**Worked example: energy above the bulk and mean nearest-neighbour distance of sheets that contain sulfur**

The table lists the energy above the bulk and mean nearest-neighbour distance of 16 sheets that contain sulfur. All values were calculated with rev-vdW-DF2 in VASP.

\begin{tabular}{lrrr}
\hline
crystal & form & energy above the bulk (J/m²) & mean nearest-neighbour distance (Å) \\
\hline
Sc2Te2S & 2 layers & 0.33 & 2.707 \\
Mo2SeS3 & 3 layers & 0.37 & 2.429 \\
MnPtS4 & 2 layers & 0.39 & 2.351 \\
W3MoSeS7 & 2 layers & 0.38 & 2.423 \\
ZrNbTe2S2 & 2 layers & 0.44 & 2.610 \\
GaSb3Te2SeS3 & 2 layers & 0.36 & 2.674 \\
W3TeSe2S3 & 2 layers & 0.44 & 2.485 \\
ZrHfTe2S2 & single layer & 0.35 & 2.656 \\
Nb2CS2 & 2 layers & 0.41 & 2.337 \\
CdSnSeS & 2 layers & 0.34 & 2.618 \\
Cu2TeS & 4 layers & 0.61 & 2.383 \\
CoSBr & 4 layers & 0.31 & 2.287 \\
PdS2 & single layer & 0.42 & 2.183 \\
ZrTi2SnS8 & single layer & 0.33 & 2.454 \\
TiTaSnS6 & single layer & 0.34 & 2.415 \\
Ge3SnAsS2Cl & single layer & 0.40 & 2.481 \\
\hline
\end{tabular}

The energy above the bulk ranges from 0.31 J/m² for CoSBr to 0.61 J/m² for Cu2TeS. In this table, knowing the energy above the bulk does not tell us much about the mean nearest-neighbour distance.